For 9 crystals of space group P3m1, we calculated the volume per atom, density and minimum direct gap with optB88-vdW, using CP2K, and gathered the results in the table. The average atomic mass comes from the chemical formula rather than from the calculations.

| crystal | volume per atom (Å³) | density (g/cm³) | mean atomic mass (u) | minimum direct gap (eV) |
|---|---|---|---|---|
| Si3Sn2C5 | 12.8 | 4.933 | 38.17 | 2.378 |
| SnAsF | 22.5 | 5.220 | 70.88 | 0.831 |
| Hf2TiSe3S3 | 22.8 | 5.985 | 81.99 | 0.263 |
| ZrHfSe3S | 24.8 | 6.013 | 89.78 | 1.010 |
| Hf2Se3S | 24.8 | 6.984 | 104.33 | 1.318 |
| Sn5Se7S3 | 26.3 | 5.237 | 82.84 | 0.540 |
| SiPbP2 | 27.2 | 4.537 | 74.31 | 0.540 |
| ZnPbSe2 | 31.2 | 5.723 | 107.63 | 1.210 |
| Zn3HgTe4 | 31.8 | 5.914 | 113.39 | 0.198 |

No crystal in the table exceeds the density of Hf2Se3S, at 6.984 g/cm³, and none falls below that of SiPbP2, at 4.537 g/cm³. Look down the table and a trend appears: crystals whose density is higher usually have a mean atomic mass that is higher. Hf2TiSe3S3 and ZnPbSe2 go against this trend. Hf2TiSe3S3 has the higher density (5.985 g/cm³ against 5.723 g/cm³), yet its mean atomic mass is lower, at 81.99 u against 107.63 u. Despite its heavier atoms, ZnPbSe2 falls behind Hf2TiSe3S3 in density. Each of its atoms occupies 31.2 Å³, against 22.8 Å³ in Hf2TiSe3S3, and since density is mean atomic mass divided by volume per atom, this is the whole story. The same thing happens with ZrHfSe3S and Zn3HgTe4. With 6.013 g/cm³, ZrHfSe3S has the higher density of the two (Zn3HgTe4 has 5.914 g/cm³), and still its mean atomic mass is lower, at 89.78 u against 113.39 u for Zn3HgTe4.